Below you will find mean nearest-neighbour distance and density of 14 crystals of space group P3m1 that contain platinum. The numbers come from PBE calculations run in VASP. Keep in mind that the mean atomic mass is taken from the formula rather than calculated. One caveat: not all of these crystals are known to be makeable, and calculations of this kind do not settle that. Some are paper-only.

| crystal | mean nearest-neighbour distance (Å) | density (g/cm³) | mean atomic mass (u) |
|---|---|---|---|
| CoNi2Pt2Si4 | 2.305 | 8.7 | 75 |
| Ni2Pt2RuSi4 | 2.365 | 8.9 | 80 |
| Ni2Pt2MoSi4 | 2.386 | 8.7 | 80 |
| NiPtRuSi6 | 2.401 | 6.4 | 58 |
| NiPtGe | 2.421 | 12.3 | 109 |
| NiPt4Ge5 | 2.507 | 11.3 | 120 |
| AlPtIr | 2.547 | 15.6 | 138 |
| Co3PdPt2 | 2.567 | 13.8 | 112 |
| NiPtAsI | 2.578 | 9.4 | 114 |
| CuPtIr | 2.652 | 17.6 | 150 |
| AuPt3Sn2Bi2 | 2.788 | 12.9 | 180 |
| AgPt | 2.813 | 15.3 | 151 |
| Au3PtSn2Bi2 | 2.841 | 12.2 | 180 |
| PdPtBiI | 2.852 | 11.0 | 159 |

The mean nearest-neighbour distance is largest for PdPtBiI, at 2.852 Å, and smallest for CoNi2Pt2Si4, at 2.305 Å. Sorting by mean nearest-neighbour distance mostly sorts by mean atomic mass as well: crystals with a larger mean nearest-neighbour distance generally show a higher mean atomic mass. NiPtRuSi6 and Ni2Pt2RuSi4 are a case where it does not hold. NiPtRuSi6 has 2.401 Å for mean nearest-neighbour distance and Ni2Pt2RuSi4 has 2.365 Å, yet the mean atomic mass of NiPtRuSi6 is lower, at 58 u against 80 u. Close mean nearest-neighbour distance values do not guarantee close mean atomic mass values. NiPtRuSi6 and NiPtGe sit at 2.401 Å and 2.421 Å for mean nearest-neighbour distance, but at 58 u and 109 u for mean atomic mass.